### Computed band gap, mean nearest-neighbour distance and lattice parameter b: crystals of space group Pm that contain sulfur

AM05 calculations in VASP 6.6.1 give the band gap, mean nearest-neighbour distance and lattice parameter b shown below for 6 crystals of space group Pm that contain sulfur.

| crystal | band gap (eV) | mean nearest-neighbour distance (Å) | b (Å) |
|---|---|---|---|
| Cd4TeSe2S | 0.425 | 2.62 | 4.35 |
| CdHg5S6 | 0.000 | 2.55 | 4.17 |
| Zn4TeSe2S | 0.749 | 2.41 | 4.02 |
| GaInTeS | 1.097 | 2.52 | 4.03 |
| Hg4TeSe2S | 0.000 | 2.63 | 4.38 |
| Mg4TeSe2S | 1.904 | 2.54 | 4.26 |

A larger lattice parameter b mostly goes with a larger mean nearest-neighbour distance. Compared with CdHg5S6, Mg4TeSe2S has a larger lattice parameter b (4.26 Å, 4.17 Å) and still a smaller mean nearest-neighbour distance (2.54 Å, 2.55 Å).

Band gaps from AM05 tend to fall below measured ones.